Each row gives the calculated maximum zone-centre phonon frequency without LO shift, minimum optical phonon frequency, formation energy and density of one of 7 crystals of three elements (SevenNet-l3i5, SevenNet 0.13.0).

```
crystal            max. phonon at Γ, no LO shift (cm⁻¹)  min. optical phonon at Γ (cm⁻¹)  formation energy (eV/atom)  density (g/cm³)
Ni2AgSn (Heusler)                                 184.7                           121.86                     −0.0635             9.59
Fe5Co4Pt (P4/mmm)                                 427.7                            61.49                     −0.1220            10.57
In2Pb2O5 (Ima2)                                   599.6                            47.76                     −1.2688             7.94
TiNiSi4 (Amm2)                                    450.6                            30.73                     −0.3139             4.53
RbBrF6 (R-3)                                      555.5                            21.67                     −1.5968             3.45
Zn2HgO3 (Cm)                                      520.6                            15.25                     −0.9520             7.36
Mg5Zn2Se7 (Immm)                                  247.6                           −66.56                     −0.9809             4.66
```

The highest minimum optical phonon frequency belongs to Ni2AgSn (121.86 cm⁻¹), the lowest to Mg5Zn2Se7 (−66.56 cm⁻¹). Where the density is higher, the minimum optical phonon frequency tends to be higher too. Compare Zn2HgO3 and TiNiSi4: the density is 7.36 g/cm³ against 4.53 g/cm³, so higher for Zn2HgO3, but the minimum optical phonon frequency of Zn2HgO3, 15.25 cm⁻¹, is lower than the 30.73 cm⁻¹ of TiNiSi4. The same holds for Mg5Zn2Se7 relative to RbBrF6: with 4.66 g/cm³ against 3.45 g/cm³, Mg5Zn2Se7 has the higher density, and its minimum optical phonon frequency is nevertheless lower, at −66.56 cm⁻¹ against 21.67 cm⁻¹. In the phonon table, negative values mark imaginary frequencies, and any such value means the structure is unstable in this form.